### Calculated maximum atomic spin moment and density of states near the Fermi level for point defects in crystals that contain titanium

The table lists the maximum atomic spin moment and density of states near the Fermi level of 16 point defects in crystals that contain titanium, calculated with PBE in VASP 6.6.1.

| crystal | crystal structure | defect | max. spin moment of an atom (μB) | DOS within 0.4 eV of the Fermi level (states/eV per atom) |
|---|---|---|---|---|
| TiCrO4 | Cmmm | Mn-doped, cell of 24 atoms | 2.73 | 0.3 |
| TiAlO3 | R-3 | Pb-doped, cell of 40 atoms | 0.79 | 0.3 |
| Ba2TiRuO6 | P4/mmm | Nb-doped, cell of 40 atoms | 0.74 | 0.3 |
| TiV3O8 | Cm | Ti-on-V antisite (6-fold site), cell of 36 atoms | 1.28 | 0.4 |
| TiMn2B6 | R-3m | B vacancy, cell of 35 atoms | 2.17 | 0.4 |
| TiTaO4 | I4_1md | Co-doped, cell of 36 atoms | 1.95 | 0.4 |
| Ti2VCN2 | P-3m1 | Nb-doped, cell of 24 atoms | 0.08 | 0.5 |
| Ti4Al11Ni | P4mm | 4.55% Si | 0.07 | 0.5 |
| TiMoN2 | P3m1 | 25% P | 0.00 | 0.6 |
| TiCrS4 | Cmmm | Ti vacancy, cell of 23 atoms | 2.08 | 0.6 |
| TiSi | Cmmm | Mn-doped, cell of 32 atoms | 2.47 | 0.7 |
| TiAl2CoPt2 | Amm2 | Ta-doped, cell of 36 atoms | 0.38 | 0.7 |
| Ti3Co20B6 | Fm-3m | Co interstitial, cell of 30 atoms | 1.57 | 1.1 |
| TiCu4W | F-43m | 12.5% Ta | 0.72 | 1.1 |
| TiCrCo4 | F-43m | Ta-doped, cell of 24 atoms | 2.60 | 1.5 |
| TiNbCo4 | F-43m | W-doped, cell of 24 atoms | 0.43 | 1.5 |

Comparing the density of states near the Fermi level with the maximum atomic spin moment across the table reveals no clear pattern. Taking the 3 crystals that contain chromium separately, their mean maximum atomic spin moment is 2.47 μB, compared with 0.97 μB for the remaining crystals.